Exercise: defect formation energy and outward shift of the neighbours for a set of indium vacancies

Here 13 indium vacancies are set out with their defect formation energy and outward shift of the neighbours. None of these figures is measured: each was computed with PBEsol in VASP.

```
crystal        crystal structure                                                                 defect  defect formation energy (eV)  mean outward shift of neighbours (Å)
In2SbP                       R3m                    In vacancy (next to 1 P and 3 Sb), cell of 31 atoms                          1.74                                 -0.49
GaInAsP                     P3m1                                           In vacancy, cell of 35 atoms                          2.31                                 -0.45
Al2GaIn2P5                    Cm                             In vacancy (site 2 of 2), cell of 29 atoms                          4.25                                 -0.42
AlGaIn2Sb2As2               Pmm2                                           In vacancy, cell of 31 atoms                          2.14                                 -0.41
Ga2In2AsP3                  Pmm2                    In vacancy (next to 2 As and 2 P), cell of 31 atoms                          3.21                                 -0.37
Al2In2BAs5                    Cm                             In vacancy (site 2 of 2), cell of 29 atoms                          2.66                                 -0.37
AlInCu2Se4                   I-4                                           In vacancy, cell of 31 atoms                          2.38                                 -0.22
Sc2AlInN4                   Pmm2  In vacancy, −1.6% biaxial strain in the (001) plane, cell of 31 atoms                          4.36                                  0.03
Al3GaIn2N6                    Cm                             In vacancy (site 2 of 2), cell of 35 atoms                          6.02                                  0.07
Ga2In3N5                     R3m                             In vacancy (site 3 of 3), cell of 29 atoms                          6.16                                  0.11
AlInSn2O6                     R3                                           In vacancy, cell of 39 atoms                          0.51                                  0.12
ScGaIn2N4                   P3m1                             In vacancy (site 1 of 2), cell of 31 atoms                          6.49                                  0.15
AlInSbN                     P3m1                                           In vacancy, cell of 35 atoms                          0.86                                  0.53
```

At one end of the range of defect formation energies stands the In vacancy in ScGaIn2N4, with 6.49 eV. At the other end is the In vacancy in AlInSn2O6, with 0.51 eV. No clear tendency links the defect formation energies to the outward shifts of the neighbours of these crystals. If we group together the 5 crystals that contain nitrogen, their defect formation energies average 4.78 eV. The other crystals average 2.40 eV. All defects are taken as neutral, with energies referred to atoms exchanged with the pure elements.